The defect formation energy, gap between filled and empty levels and maximum shift of a host atom of point defects in crystals that contain oxygen

Collected here are the defect formation energy, gap between filled and empty levels and maximum shift of a host atom of 12 point defects in crystals that contain oxygen, as obtained from PBE calculations in VASP 6.6.1.

\begin{tabular}{lrrrrr}
\hline
crystal & crystal structure & defect & defect formation energy (eV) & gap between filled and empty levels (eV) & max. shift of a host atom (Å) \\
\hline
CdMoSnO6 & P312 & Li interstitial, cell of 28 atoms & -2.49 & 0.00 & 0.25 \\
Mg3ZnO4 & R-3m & Mg vacancy (site 2 of 2), cell of 31 atoms & 8.00 & 0.00 & 0.11 \\
MgZnO2 & P3m1 & Li interstitial, cell of 33 atoms & 0.34 & 0.00 & 0.14 \\
Li2TaNbO6 & R3 & Ta-on-Li antisite (site 1 of 2), cell of 40 atoms & 3.36 & 0.00 & 0.33 \\
SrHfO3 & cubic perovskite & Sr vacancy, cell of 39 atoms & 7.68 & 0.00 & 0.15 \\
Bi2S2O & – & S vacancy (1-fold site), sheet, cell of 19 atoms & 1.46 & 0.17 & 0.98 \\
Hf3TiO8 & I-42m & Ti interstitial, cell of 25 atoms & 1.93 & 0.23 & 0.23 \\
Hf2SiSnO8 & I-4m2 & Hf vacancy (8-fold site), cell of 23 atoms & 17.29 & 0.96 & 0.40 \\
MgZnCdO3 & P3m1 & O vacancy (next to 1 Cd and 3 Mg), cell of 23 atoms & 4.48 & 1.19 & 0.35 \\
TaInO4 & P2/c & O vacancy (next to 1 Ta), cell of 23 atoms & 4.60 & 1.96 & 0.61 \\
BaLaGaO4 & I4mm & O vacancy (next to 1 Ga), cell of 34 atoms & 4.52 & 2.10 & 0.82 \\
Mg4SiGeO8 & P3m1 & O interstitial, cell of 29 atoms & 1.81 & 3.06 & 0.87 \\
\hline
\end{tabular}

In most cases, a crystal with a larger maximum shift of a host atom also has a larger gap between filled and empty levels. For the S vacancy in Bi2S2O and the O vacancy in MgZnCdO3 the tendency does not hold. With 0.98 Å, the maximum shift of a host atom of the S vacancy in Bi2S2O is larger than the 0.35 Å of the O vacancy in MgZnCdO3, yet its gap between filled and empty levels, 0.17 eV, is smaller than 1.19 eV.